Films that contain molybdenum: work function and density of states near the Fermi level

This table gives calculated values of the work function and density of states near the Fermi level for 13 films that contain molybdenum. The calculations were carried out with PBE in CP2K. Structural relaxation was done separately, with PBEsol, before the properties were calculated.

```
crystal,crystal structure,film,work function (eV),DOS within 0.2 eV of the Fermi level (states/eV per atom)
CoMo2(101),I4/mcm,7.4 Å,3.8,1.22
CoMo2S4(100),C2/m,5.5 Å,3.8,0.92
Ta6Mo(001),C2/m,21.7 Å,3.8,1.07
TaMo(100),Cmmm,11.2 Å,3.9,1.16
W2Mo5(0001),R-3m,19.0 Å,4.0,0.70
W2Mo3(100),C2/m,10.5 Å,4.1,0.84
Nb3Mo4(110),C2/m,13.1 Å,4.1,0.73
ZrHf2MoPb2(001),Immm,15.1 Å,4.2,0.57
Nb2WMo2(110),C2/m,12.7 Å,4.2,0.77
TaMoSi2Ge2(100),–,"8 Å, Ge at the surface",4.2,0.59
W3Mo2Si10(110),–,"11 Å, Mo at the surface",4.3,0.42
WMo(010),Cmme,8.9 Å,4.7,0.80
MoB4(110),Immm,12.6 Å,5.0,0.21
```

The density of states near the Fermi level ranges from 0.21 states/eV per atom for MoB4(110) to 1.22 states/eV per atom for CoMo2(101). Crystals with a higher density of states near the Fermi level tend to have a smaller work function, although the relation is not strict. The comparison of WMo(010) with W2Mo5(0001) runs against this pattern. Although WMo(010) has a higher density of states near the Fermi level (0.80 states/eV per atom versus 0.70 states/eV per atom), its work function of 4.7 eV is larger than that of W2Mo5(0001) (4.0 eV). TaMo(100) and CoMo2S4(100) also do not follow the tendency. Of the two, TaMo(100) has the higher density of states near the Fermi level, 1.16 states/eV per atom against 0.92 states/eV per atom. Its work function, however, is larger, at 3.9 eV against 3.8 eV for CoMo2S4(100).